Calculated values of the mean nearest-neighbour distance, minimum optical phonon frequency and maximum zone-centre phonon frequency without LO shift are given below for 11 crystals of space group C222_1. They were obtained with r2SCAN, using the unnamed plane-wave code.

| crystal | mean nearest-neighbour distance (Å) | min. optical phonon at Γ (cm⁻¹) | max. phonon at Γ, no LO shift (cm⁻¹) |
|---|---|---|---|
| SnSe2 | 2.5436 | -28 | 253.19 |
| GeSe2 | 2.3699 | -33 | 294.90 |
| AlGa2Sb2As | 2.5399 | 61 | 348.34 |
| AlGa2AsP2 | 2.3810 | 93 | 438.29 |
| SiSe2 | 2.2848 | -30 | 459.18 |
| SiS2 | 2.1310 | -45 | 564.12 |
| AlGa2AsN2 | 2.0343 | 123 | 631.32 |
| Se2C | 1.9944 | -42 | 662.43 |
| SnO2 | 1.9277 | -62 | 948.48 |
| SiGeO4 | 1.6400 | 64 | 1120.16 |
| SiO2 | 1.6072 | 51 | 1258.79 |

- Crystals with a larger mean nearest-neighbour distance tend to have a lower maximum zone-centre phonon frequency without LO shift.
- The tendency does not hold for AlGa2Sb2As and GeSe2. Here AlGa2Sb2As has the larger mean nearest-neighbour distance (2.5399 Å, against 2.3699 Å for GeSe2), but its maximum zone-centre phonon frequency without LO shift, 348.34 cm⁻¹, is higher than the 294.90 cm⁻¹ found for GeSe2.
- The values of the mean nearest-neighbour distance extend from 1.6072 Å, obtained for SiO2, up to 2.5436 Å, obtained for SnSe2.
- In the series SiO2 1.6072 Å, SiS2 2.1310 Å, SiSe2 2.2848 Å, in which a single element is replaced by the next one down its group, the mean nearest-neighbour distance rises at each step.

In the table, imaginary phonon frequencies are listed as negative values, and any such value indicates that the structure is not stable in the form considered. The calculations do not establish that every one of these crystals can be made, and a number of them exist only on paper.